Calculated values of the work function and surface energy are reported here for 9 films that contain lead. All calculations used LDA as implemented in VASP.

```
crystal	crystal structure	film	work function (eV)	surface energy (J/m²)
PbSe(110)	rock salt	14.9 Å	4.623	0.55
Pb2SeS(010)	C2/m	10.5 Å	4.580	0.59
RhPb(10-11)	P6/mmm	10.9 Å	4.463	1.22
SnPb4Se5(100)	I4/mmm	6.4 Å	4.332	0.63
GePb(11-20)	R-3m	5.1 Å	4.284	0.46
TaPbS2(11-20)	P6_3/mmc	8.2 Å	4.218	1.36
Tl3Pb(0001)	P6_3/mmc	11.2 Å	4.024	0.41
TlPb(11-20)	R-3m	8.6 Å	3.991	0.52
Ca2Au2Pb(100)	P4/mbm	3.9 Å	3.528	0.99
```

Comparing work function with surface energy across the table reveals no clear trend. Among the crystals listed, PbSe(110) has the largest work function (4.623 eV) and Ca2Au2Pb(100) the smallest (3.528 eV).